### Crystals that contain strontium: mean nearest-neighbour distance and minimum direct gap

For 10 crystals that contain strontium, the table gives the mean nearest-neighbour distance and minimum direct gap. These are calculated values, obtained with r2SCAN in VASP 6.6.1. The mean atomic mass is not a calculated result. It follows directly from the chemical formula.

| crystal | mean nearest-neighbour distance (Å) | mean atomic mass (u) | minimum direct gap (eV) |
|---|---|---|---|
| SrVN2 (P2_1/c) | 2.01 | 41.64 | 0.462 |
| SrCaAsI (Pmm2) | 2.95 | 82.38 | 1.434 |
| SrMgSe2 (P4/mmm) | 2.97 | 67.47 | 1.544 |
| Ba2SrTi3O9 (P4/mmm) | 2.14 | 43.32 | 2.410 |
| Sr2HfPbO6 (C2/m) | 2.16 | 65.69 | 2.769 |
| Sr3ZrTi2O9 (Cmmm) | 2.11 | 39.59 | 2.868 |
| SrCaZrHfO6 (F-43m) | 2.22 | 49.34 | 4.064 |
| SrHfAl2O6 (R32) | 1.95 | 41.61 | 4.350 |
| SrCaHf2O6 (Amm2) | 2.15 | 58.07 | 4.498 |
| SrWO4 (I4_1/a) | 1.93 | 55.91 | 4.846 |

At 2.97 Å, SrMgSe2 tops the table in mean nearest-neighbour distance, while SrWO4 sits at the bottom with 1.93 Å. Looking down the table, you will see that a larger mean nearest-neighbour distance mostly comes with a higher mean atomic mass, although not in every case.

Compare SrWO4 with Sr3ZrTi2O9. The mean atomic mass is 55.91 u for SrWO4 and 39.59 u for Sr3ZrTi2O9, so SrWO4 has the higher mean atomic mass. Even so, its mean nearest-neighbour distance is smaller: 1.93 Å against 2.11 Å. Likewise, SrCaHf2O6 has a higher mean atomic mass than SrCaZrHfO6 (58.07 u and 49.34 u), while its mean nearest-neighbour distance of 2.15 Å is smaller than the 2.22 Å found for SrCaZrHfO6.